Calculated formation energy and density for crystals of four elements

The formation energy and density of 18 crystals of four elements are given in the table. All of them were obtained from calculations with PBE in the unnamed plane-wave code.

```
crystal      structure  formation energy (eV/atom)  density (g/cm³)
Cs2HgPdI6       I4/mmm                     −0.9184              4.9
Ca3CdCu2O6        P2/m                     −1.7339              4.9
SiGeSn2O8         P2/m                     −1.7546              6.0
TaVCN               Cm                     −0.6317             10.5
MgCu2SiS4        P-3m1                     −0.3692              3.3
VBiSe2O2          Cmmm                     −0.9055              6.6
GaIn5As3P3        P31m                     −0.2388              4.9
K2MgFeF6          C2/m                     −2.7305              3.2
Mn6Zn2BN        P4/mmm                     −0.0862              6.9
Sr4LiGaAs4          Cm                     −0.9971              4.3
TiSnPb2O6         P4mm                     −1.8296              8.1
LiCuB2C2         P-3m1                     −0.0756              4.1
Ba2Hf2S5O       I4/mmm                     −2.0604              5.8
Al2GaAs2P           Cm                     −0.4806              3.7
Cs2SnPbI6       P4/mmm                     −1.0973              4.4
ZrHf2SiO8          R3m                     −2.8729              8.1
Nb2CrWN2          P4mm                     −0.7534             10.5
In6CoCu2Au3       P2/m                     −0.0486              9.6
```

If you sort the crystals by formation energy, the density jumps around without any clear trend. Of the crystals in the table, In6CoCu2Au3 has the highest formation energy (−0.0486 eV/atom) and ZrHf2SiO8 the lowest formation energy (−2.8729 eV/atom). The 6 crystals that contain oxygen have a mean formation energy of −1.8595 eV/atom, the others one of −0.7023 eV/atom.